Using SIESTA 5.4.2 at the LDA level, we obtained the band gaps of 8 crystals of space group Pa-3 that contain oxygen, as listed below. The crystal structures used here had previously been relaxed with r2SCAN. Mean atomic masses were taken from the formulas and are not results of the calculations.

| crystal | mean atomic mass (u) | band gap (eV) |
|---|---|---|
| SiO2 | 20.03 | 4.434 |
| MgO2 | 18.77 | 3.665 |
| BaO2 | 56.44 | 2.327 |
| ZnO2 | 32.46 | 2.210 |
| CdO2 | 48.14 | 1.186 |
| GeO2 | 34.88 | 1.041 |
| SnO2 | 50.24 | 0.682 |
| PbO2 | 79.73 | 0.000 |

At 4.434 eV, the band gap of SiO2 is the largest in the table. That of PbO2, 0.000 eV, is the smallest. With few exceptions, the band gap is smaller where the mean atomic mass is higher. Exceptions do occur. BaO2 has a higher mean atomic mass than GeO2 (56.44 u against 34.88 u), yet its band gap is larger (2.327 eV against 1.041 eV). The band gap drops steadily down the group: SiO2 4.434 eV, GeO2 1.041 eV, SnO2 0.682 eV, PbO2 0.000 eV.